### Crystals of space group P-3m1: calculated mean nearest-neighbour distance and density

Listed below are 15 crystals of space group P-3m1 together with their mean nearest-neighbour distance and density, as calculated with PBEsol in GPAW. The mean atomic mass column needs no calculation, since it is fixed by the formula of each crystal.

```
crystal      mean nearest-neighbour distance (Å)  mean atomic mass (u)  density (g/cm³)
Mg3ZnGe2O8                                 1.863                    29             4.40
NbSiC2                                     2.009                    36             5.21
Ti3Al2Mo3C4                                2.210                    44             6.01
BaSr2Zr3O9                                 2.231                    49             5.68
Al3Co2Ir                                   2.470                    65             8.92
SiGe5                                      2.432                    65             4.83
Ru2SiGe                                    2.512                    76             9.70
ZrTaWC3                                    2.216                    82            12.18
HfW3Mo2N6                                  2.174                    84            13.74
BaCa2Sb2                                   3.211                    92             4.06
HfTaN2                                     2.237                    97            14.35
BaCaLi2Bi2                                 3.041                   102             5.90
Sn3Te2Se                                   3.059                   115             6.54
PtRu2                                      2.636                   132            15.79
AuSn2Bi                                    2.927                   161             9.91
```

On the whole, the mean nearest-neighbour distance is larger in crystals whose mean atomic mass is higher, although not in every case. One exception is PtRu2: its mean atomic mass of 132 u is higher than that of BaCa2Sb2 (92 u), but its mean nearest-neighbour distance, 2.636 Å, is smaller than the 3.211 Å of BaCa2Sb2.

For HfW3Mo2N6 and Al3Co2Ir, the mean atomic mass values are 84 u and 65 u, respectively, so HfW3Mo2N6 has the higher mean atomic mass. Its mean nearest-neighbour distance of 2.174 Å is nevertheless smaller than the 2.470 Å of Al3Co2Ir, which again goes against the tendency. Of the crystals in the table, BaCa2Sb2 has the largest mean nearest-neighbour distance, at 3.211 Å, and Mg3ZnGe2O8 the smallest, at 1.863 Å. A word of caution is in order. Such calculations do not establish that all of these crystals can be made, and some exist only on paper.